**Computed mean nearest-neighbour distance and density across a set of crystals that contain platinum**

Listed here are 7 crystals that contain platinum together with their mean nearest-neighbour distance and density, which were obtained from PBEsol calculations in VASP. Unlike the other columns, the mean atomic mass comes from the formula alone, not from the calculations.

| crystal | mean nearest-neighbour distance (Å) | mean atomic mass (u) | density (g/cm³) |
|---|---|---|---|
| K4PdPtC4 (P-3m1) | 2.10 | 51 | 3.59 |
| Ti2Al9NiPt3 (R3) | 2.53 | 66 | 6.66 |
| BaPtS3 (P6_3/mmc) | 2.56 | 86 | 6.25 |
| Fe4Ni2PdPt (P4/mmm) | 2.56 | 80 | 11.03 |
| Co3Pt2Re3 (Amm2) | 2.57 | 141 | 17.70 |
| AgPt4 (C2/m) | 2.75 | 178 | 19.33 |
| BaSrHf2Pt4Bi4 (R3m) | 2.78 | 183 | 11.67 |

Moving to entries with a larger mean nearest-neighbour distance, one usually finds that the mean atomic mass is higher as well. The crystals BaPtS3 and Co3Pt2Re3 have almost the same mean nearest-neighbour distance, 2.56 Å and 2.57 Å, but clearly different values of mean atomic mass, 86 u and 141 u. Of all entries, K4PdPtC4 has the smallest mean nearest-neighbour distance at 2.10 Å, whereas BaSrHf2Pt4Bi4 reaches 2.78 Å, the largest mean nearest-neighbour distance listed.